### Crystals that contain zinc: computed band gaps

We calculate the band gaps of 9 crystals that contain zinc with LDA, using VASP 6.6.1, and collect the results in the table below. We take the crystal structures as relaxed with PBEsol and do not relax them again. We take the mean atomic mass directly from the formula, not from the calculations. We do not establish here that all of these crystals can be made. Some of them exist only on paper.

```
crystal      structure  mean atomic mass (u)  band gap (eV)
Mg3Zn2O5          R-3m                    28            2.4
Zn3AlGaN4           Cc                    39            0.9
ZnCdTe2         Pmc2_1                   108            0.8
MgZnHgTe3         Imm2                   112            0.6
MgZn3Hg2Se6         Cm                    91            0.2
MgZnCdCuO4          Pm                    41            0.0
Zn2GePbAs4          C2                    89            0.0
Mn3Zn4Ni          Cmmm                    61            0.0
ZnAl              Pmma                    46            0.0
```

Comparing the band gap with the mean atomic mass, we see no consistent pattern.